## Point defects in crystals that contain sulfur: distance to the site's neighbours and change in volume per atom

For 13 point defects in crystals that contain sulfur, we worked out the distance to the site's neighbours and change in volume per atom. The method was r2SCAN+rVV10, and the program was VASP 6.6.1. The table shows the values.

```
crystal     crystal structure                      defect  mean distance to neighbours (Å)  change in volume (%)
Mo4Te7S                  P3m1                    14.3% Cl                            2.617                −3.076
Bi2S2O                 P4/nmm                      25% Sb                            2.267                −2.142
SnS2                CdI2 type  Pd-doped, cell of 27 atoms                            2.413                −1.504
TaWSe2S2                 P3m1  Br-doped, cell of 24 atoms                            2.619                −1.289
NbSbS4                  P-6m2                       25% W                            2.446                −1.206
NbWTe2S2                P-6m2                       25% P                            2.437                −0.601
NbWSe3S                  Pmm2  Ta-doped, cell of 24 atoms                            2.507                 0.011
NbW2SnS8                P-6m2   P-doped, cell of 36 atoms                            2.449                 0.178
TaMoS4                  P-6m2                      25% As                            2.782                 0.462
Mo4Te4Se3S               P3m1  Ta-doped, cell of 48 atoms                            2.757                 0.511
Mo2Te3S                  Imm2                    16.7% Bi                            2.899                 0.609
W4Te3Se2S3                 Pm                    12.5% Sb                            2.857                 2.765
PtS2                CdI2 type  Bi-doped, cell of 27 atoms                            2.676                 5.357
```

The largest distance to the site's neighbours belongs to Mo2Te3S with 16.7% Bi, with 2.899 Å. The smallest distance to the site's neighbours belongs to Bi2S2O with 25% Sb, with 2.267 Å. The change in volume per atom and the distance to the site's neighbours tend to rise together. A crystal with a larger change in volume per atom usually has a larger distance to the site's neighbours too. The trend does not hold for NbWTe2S2 with 25% P and Mo4Te7S with 14.3% Cl. NbWTe2S2 with 25% P has a change in volume per atom of −0.601 % and Mo4Te7S with 14.3% Cl one of −3.076 %. Still, the distance to the site's neighbours of NbWTe2S2 with 25% P is smaller: 2.437 Å against 2.617 Å. P-doped NbW2SnS8 and Br-doped TaWSe2S2 are also an exception. P-doped NbW2SnS8 has the larger change in volume per atom (0.178 % against −1.289 %), but its distance to the site's neighbours is smaller (2.449 Å against 2.619 Å). The mean distance to the site's neighbours is 2.764 Å for the 4 crystals that contain molybdenum. It is 2.519 Å for the other crystals.